Maximum gap near the Fermi level, maximum shift of a host atom and outward shift of the neighbours of sulfur vacancies

Below are 11 sulfur vacancies with their maximum gap near the Fermi level, maximum shift of a host atom and outward shift of the neighbours. All values were calculated with PBE using VASP.

| crystal | crystal structure | defect | max. gap near the Fermi level (eV) | max. shift of a host atom (Å) | mean outward shift of neighbours (Å) |
|---|---|---|---|---|---|
| CdS | wurtzite | S vacancy, cell of 35 atoms | 1.5 | 0.621 | -0.3 |
| Mg4Te3S | P-4m2 | S vacancy, +0.75% biaxial strain in the (001) plane, cell of 31 atoms | 1.2 | 0.180 | -0.1 |
| WSeS | – | S vacancy, sheet, cell of 35 atoms | 1.2 | 0.096 | 0.0 |
| LiAuS | Fddd | S vacancy, cell of 23 atoms | 1.7 | 0.501 | -0.1 |
| ZnS | wurtzite | S vacancy, −0.5% biaxial strain in the (0001) plane, cell of 35 atoms | 2.0 | 0.534 | -0.2 |
| CaS | R-3m | S vacancy, +1.2% biaxial strain in the (111) plane, cell of 31 atoms | 2.0 | 0.007 | 0.0 |
| Zn5CdS6 | P3m1 | S vacancy (site 4 of 6), cell of 35 atoms | 1.5 | 0.785 | -0.1 |
| WS2 | – | S vacancy, sheet, cell of 35 atoms | 1.3 | 0.094 | 0.0 |
| ZrHf2S6 | – | S vacancy (next to 2 Hf and 1 Zr), sheet, cell of 26 atoms | 1.5 | 0.339 | 0.3 |
| LiAl5S8 | F-43m | S vacancy (next to 3 Al and 1 Li), cell of 27 atoms | 1.0 | 0.604 | -0.3 |
| SnPbTeS | R3m | S vacancy, cell of 27 atoms | 0.3 | 0.102 | 0.0 |

Where the maximum shift of a host atom is larger, the outward shift of the neighbours is mostly smaller. For the S vacancy in ZrHf2S6 and the S vacancy in WSeS the order is different: the S vacancy in ZrHf2S6 has the larger maximum shift of a host atom (0.339 Å versus 0.096 Å), while its outward shift of the neighbours (0.3 Å) is larger than that of the S vacancy in WSeS (0.0 Å). A further exception is the S vacancy in Zn5CdS6 against the S vacancy in ZnS. The S vacancy in Zn5CdS6 has the larger maximum shift of a host atom (0.785 Å against 0.534 Å), yet its outward shift of the neighbours, at -0.1 Å, is larger than the -0.2 Å of the S vacancy in ZnS. Of all the entries, the S vacancy in Zn5CdS6 has the largest maximum shift of a host atom, at 0.785 Å. The smallest maximum shift of a host atom, 0.007 Å, is found for the S vacancy in CaS.